Table of band gaps for crystals that contain strontium

Here are 13 crystals that contain strontium with their band gaps. The values were calculated with PBEsol+U, using VASP. Before these calculations, the structures were relaxed with PBEsol, which is a different method from the one used for the values here. Unlike the other columns, the mean atomic mass is simply worked out from the formula and is not a computed result.

```
crystal	structure	band gap (eV)	mean atomic mass (u)
SrCaHf2O6	P4/mmm	3.63	58.07
Sr2CeSnO6	P4/mmm	2.97	53.01
Sr2HfTiO6	P4/mbm	2.53	49.76
SrCaTiPbO6	I-4	1.87	47.88
SrCa3Ti2Pb2O12	P-4	1.79	45.50
SrZrO3	cubic perovskite	3.29	45.37
Sr2CrO4	I4/mmm	0.00	41.60
Sr2TiNbO6	P4/mmm	0.00	41.20
Sr2TiNbO6	I4/m	0.00	41.20
Sr2NbAlO6	P4/mmm	2.29	39.11
SrCoO3	cubic perovskite	0.00	38.91
Sr2VCrO6	P4/mmm	0.00	37.42
Sr2VAlO6	P4/mmm	0.00	34.92
```

If you separate out the 3 crystals that contain calcium, their mean band gap is 2.43 eV, compared with 1.11 eV for the rest. As a rough guide, the crystals whose band gap is larger are mostly also the ones whose mean atomic mass is higher. An example that does not fit is Sr2NbAlO6, whose band gap of 2.29 eV is larger than the 0.00 eV of Sr2CrO4, while its mean atomic mass, at 39.11 u, is lower than the 41.60 u of Sr2CrO4.